Band gaps of crystals that contain antimony

The band gaps listed here for 6 crystals that contain antimony are calculated values (PBEsol0, VASP). All crystal structures had been relaxed with r2SCAN before these calculations. The mean atomic mass is given by the formula rather than calculated.

| crystal | band gap (eV) | mean atomic mass (u) |
|---|---|---|
| TaFeSb (half-Heusler) | 2.27 | 120 |
| Ga2BSbAs2 (P3m1) | 2.01 | 70 |
| Al2GaSb2As (Imm2) | 1.89 | 74 |
| AlIn2SbAs2 (Cm) | 1.30 | 88 |
| GaIn4Sb5 (Imm2) | 0.72 | 114 |
| GaInSb2 (P3m1) | 0.67 | 107 |

No crystal in the table exceeds TaFeSb in band gap (2.27 eV), and none falls below GaInSb2 (0.67 eV). The table shows no clear relation between mean atomic mass and band gap. If the table is split, the 3 crystals that contain indium come to a mean band gap of 0.90 eV, the rest to 2.06 eV.